Survey of volume per atom and minimum direct gap across crystals of three elements

For 12 crystals of three elements, the volume per atom and minimum direct gap were calculated with PBEsol using VASP, and the results are collected in the table below. Of the quantities tabulated, only the mean atomic mass is obtained from the formula rather than calculated.

<table>
<tr><th>crystal</th><th>structure</th><th>mean atomic mass (u)</th><th>volume per atom (Å³)</th><th>minimum direct gap (eV)</th></tr>
<tr><td>TlAsI4</td><td>Cmmm</td><td>131.15</td><td>40.53</td><td>0.492</td></tr>
<tr><td>RbBr2F</td><td>P4/mmm</td><td>66.07</td><td>29.30</td><td>1.564</td></tr>
<tr><td>NaCdCl3</td><td>cubic perovskite</td><td>48.35</td><td>27.08</td><td>2.620</td></tr>
<tr><td>Ag4BrN</td><td>P-43m</td><td>87.57</td><td>22.94</td><td>0.391</td></tr>
<tr><td>NaSbS2</td><td>C2/m</td><td>52.22</td><td>22.35</td><td>0.228</td></tr>
<tr><td>Ti3GeO8</td><td>Pm</td><td>28.69</td><td>15.97</td><td>3.070</td></tr>
<tr><td>WSb2O6</td><td>Aea2</td><td>58.15</td><td>13.50</td><td>1.161</td></tr>
<tr><td>HfSiO4</td><td>Pmn2_1</td><td>45.10</td><td>10.07</td><td>2.853</td></tr>
<tr><td>TiSiO4</td><td>C2/m</td><td>23.32</td><td>9.99</td><td>2.744</td></tr>
<tr><td>LiAlO2</td><td>P6_3/mmc</td><td>16.48</td><td>9.78</td><td>3.908</td></tr>
<tr><td>MgAs2O6</td><td>Cmmm</td><td>30.02</td><td>9.77</td><td>0.221</td></tr>
<tr><td>Al2BN3</td><td>I-4m2</td><td>17.80</td><td>8.84</td><td>3.118</td></tr>
</table>

On balance, a higher mean atomic mass goes with a smaller minimum direct gap in this set. One departure from the trend involves RbBr2F and MgAs2O6. The mean atomic mass is 66.07 u for RbBr2F and 30.02 u for MgAs2O6, whereas the minimum direct gap is 1.564 eV and 0.221 eV respectively, so the minimum direct gap of RbBr2F is larger despite its higher mean atomic mass.